Results for carbon vacancies in crystals that contain carbon: outward shift of the neighbours and defect formation energy

Calculations with PBEsol, carried out in GPAW 26.7.0, gave the outward shift of the neighbours and defect formation energy of 12 carbon vacancies in crystals that contain carbon shown in the table.

| crystal | crystal structure | defect | mean outward shift of neighbours (Å) | defect formation energy (eV) |
|---|---|---|---|---|
| Zr2CS | P6_3/mmc | C vacancy, cell of 31 atoms | 0.07 | 3.072 |
| ZrHf3C4 | Cmmm | C vacancy (next to 4 Hf and 2 Zr), cell of 31 atoms | 0.07 | 1.253 |
| SnC | P6_3mc | C vacancy (site 2 of 2), cell of 31 atoms | -0.05 | 0.340 |
| SiGe3C4 | Cm | C vacancy (site 4 of 4), cell of 31 atoms | 0.00 | 2.406 |
| Si2GeC | P1 | C vacancy (site 2 of 3), cell of 35 atoms | -0.07 | 1.386 |
| Si3GeC2 | Pmm2 | C vacancy (site 1 of 3), cell of 23 atoms | 0.00 | 1.931 |
| ZrTa2C3 | P-3m1 | C vacancy (next to 3 Ta and 3 Zr), cell of 23 atoms | 0.06 | 1.117 |
| NbSi3C4 | P3m1 | C vacancy (site 2 of 4), cell of 31 atoms | 0.00 | 1.706 |
| GeC | R3m | C vacancy (site 5 of 5), cell of 29 atoms | -0.08 | 3.200 |
| Ga4C3 | R-3m | C vacancy (6-fold site), cell of 27 atoms | -0.05 | 0.202 |
| YB2C2 | P4/mbm | C vacancy, cell of 39 atoms | 0.07 | 3.331 |
| TaNbW2C4 | P3m1 | C vacancy (next to 3 Nb and 3 W), cell of 31 atoms | 0.07 | 0.637 |

A comparison of the outward shift of the neighbours with the defect formation energy revealed no systematic connection for these crystals. Among these crystals, the defect formation energy reached its maximum of 3.331 eV for the C vacancy in YB2C2 and its minimum of 0.202 eV for the C vacancy in Ga4C3.